The table below lists the electron affinity, band gap and ionisation energy of 7 films that contain cadmium, calculated with PBEsol in Quantum ESPRESSO.

\begin{tabular}{lrrrrr}
\hline
crystal & crystal structure & film & electron affinity (eV) & band gap (eV) & ionisation energy (eV) \\
\hline
MgZn2CdS4(11-20) & R3m & 3.9 Å & 3.469 & 2.8 & 6.2 \\
ZnCd3Se2S2(11-20) & R3m & 6.2 Å & 4.091 & 1.7 & 5.8 \\
ZnCdSe2(11-20) & R3m & 4.1 Å & 3.682 & 2.1 & 5.8 \\
CdS(10-10) & NiAs type & 9.9 Å & 5.037 & 0.7 & 5.7 \\
Cd3TeSe2(10-10) & P6\_3mc & 11.4 Å & 4.440 & 0.9 & 5.3 \\
Cd4HgTe5(100) & Imm2 & 4.6 Å & 3.497 & 1.8 & 5.3 \\
ZnCdTe2(11-20) & – & 9 Å, Te at the surface & 3.665 & 1.6 & 5.3 \\
\hline
\end{tabular}

In most cases, the crystals with the larger band gap showed the smaller electron affinity. ZnCd3Se2S2(11-20) and ZnCdTe2(11-20) went against this trend. ZnCd3Se2S2(11-20) had the larger band gap of the two (1.7 eV against 1.6 eV), yet its electron affinity was larger: 4.091 eV against 3.665 eV. The largest electron affinity in the table belonged to CdS(10-10), at 5.037 eV, and the smallest to MgZn2CdS4(11-20), at 3.469 eV.